### Crystals that contain zirconium: calculated density of states near the Fermi level and formation energy

For 11 crystals that contain zirconium, the density of states near the Fermi level and formation energy given below were computed with GPAW 26.7.0 at the r2SCAN level.

| crystal | structure | DOS within 0.2 eV of the Fermi level (states/eV per atom) | formation energy (eV/atom) |
|---|---|---|---|
| LuYZrTa | Pmm2 | 0.97 | 0.23 |
| ZrMo2N3 | Immm | 0.48 | -0.77 |
| ZrSiS4 | R-3m | 0.46 | -0.62 |
| ZrPt3Si2Ge2 | Pm | 0.44 | -0.52 |
| ZrMo3N4 | P2/m | 0.44 | -0.75 |
| ZrH | P4_2/mmc | 0.44 | -0.50 |
| Zr2HfWSi4 | Pm | 0.43 | -0.65 |
| Zr4MoN5 | Immm | 0.42 | -1.60 |
| ZrTiCN | P4/mmm | 0.32 | -1.42 |
| ZrSi | Pnma | 0.22 | -0.99 |
| ZrSnSe4 | Cmmm | 0.15 | -0.84 |

- A higher formation energy is, for the most part, accompanied by a higher density of states near the Fermi level.
- One departure from the trend concerns ZrPt3Si2Ge2 and ZrMo2N3: the formation energy of ZrPt3Si2Ge2 is higher (-0.52 eV/atom versus -0.77 eV/atom), yet its density of states near the Fermi level (0.44 states/eV per atom) is lower than that of ZrMo2N3 (0.48 states/eV per atom).
- Similarly, ZrSnSe4 and Zr4MoN5 depart from the trend: although the formation energy of ZrSnSe4 is higher (-0.84 eV/atom compared with -1.60 eV/atom), its density of states near the Fermi level is lower (0.15 states/eV per atom versus 0.42 states/eV per atom).